Here we give calculated formation energy, lattice parameter a, elastic constant C11 and shear modulus for 12 crystals of space group P-6m2. All values come from rev-vdW-DF2 runs in CP2K.

| crystal | formation energy (eV/atom) | a (Å) | C11 (GPa) | shear modulus (GPa) |
|---|---|---|---|---|
| WSeS | -0.7627 | 3.239 | 218 | 39.24 |
| TiSiC2 | 0.2261 | 3.316 | 352 | 56.93 |
| TaMoSe2S2 | -0.9819 | 3.316 | 188 | 31.60 |
| WMoSe4 | -0.5853 | 3.318 | 178 | 33.13 |
| TaNbS4 | -1.2967 | 3.321 | 199 | 37.46 |
| HfMoS4 | -1.2698 | 3.339 | 180 | 26.81 |
| ScNbN2Cl2 | -1.1464 | 3.392 | 188 | 27.20 |
| ScNbBr2N2 | -0.9615 | 3.451 | 184 | 28.39 |
| SiPbC2 | 1.5891 | 3.453 | 226 | 12.31 |
| Al2SeS | -0.9090 | 3.674 | 102 | 20.29 |
| BaLiSb | -0.9418 | 4.815 | 65 | 21.41 |
| BaLiBi | -0.8152 | 4.925 | 59 | 19.22 |

Across the table, elastic constant C11 and lattice parameter a mostly move in opposite directions, a higher elastic constant C11 usually meaning a smaller lattice parameter a. Despite an elastic constant C11 of 226 GPa, higher than the 178 GPa of WMoSe4, SiPbC2 has a lattice parameter a of 3.453 Å, which is larger than the 3.318 Å of WMoSe4.